Calculated volume per atom, density and formation energy for crystals of space group P3m1

We calculated volume per atom, density and formation energy for 8 crystals of space group P3m1. The method was PBEsol, and the program was GPAW 26.7.0. The formula of each crystal fixes its mean atomic mass. The calculations play no part in it.

| crystal | volume per atom (Å³) | mean atomic mass (u) | density (g/cm³) | formation energy (eV/atom) |
|---|---|---|---|---|
| ZrTiWN3 | 10.282 | 60.83 | 9.823 | -1.29 |
| Ga2InBiSb2 | 31.464 | 117.79 | 6.217 | -0.05 |
| In6SbAs5 | 29.066 | 98.77 | 5.643 | -0.17 |
| CsKHfF6 | 17.906 | 51.61 | 4.786 | -3.41 |
| Mg3Cu5SeS7 | 19.294 | 43.38 | 3.733 | -0.59 |
| TiCoNiSi6 | 13.930 | 37.11 | 4.424 | -0.47 |
| Zn2CdHgSe4 | 25.349 | 94.96 | 6.220 | -0.50 |
| Mg3SiSe | 21.112 | 35.99 | 2.831 | -0.35 |

Of all entries, ZrTiWN3 has the highest density (9.823 g/cm³). Mg3SiSe has the lowest (2.831 g/cm³). Crystals with a higher density mostly have a higher mean atomic mass as well. The tendency does not hold for ZrTiWN3 and Ga2InBiSb2. ZrTiWN3 has a higher density (9.823 g/cm³ vs. 6.217 g/cm³). Its mean atomic mass is nonetheless lower (60.83 u vs. 117.79 u). The atoms of Ga2InBiSb2 are heavier on average than those of ZrTiWN3. Yet Ga2InBiSb2 is the less dense of the two. The reason is the volume per atom, 31.464 Å³ for Ga2InBiSb2 against 10.282 Å³ for ZrTiWN3. For the 3 crystals that contain selenium, the mean density is 4.261 g/cm³. For the rest it is 6.179 g/cm³.

Calculations of this kind do not show whether all of these crystals can be made. Some exist only on paper.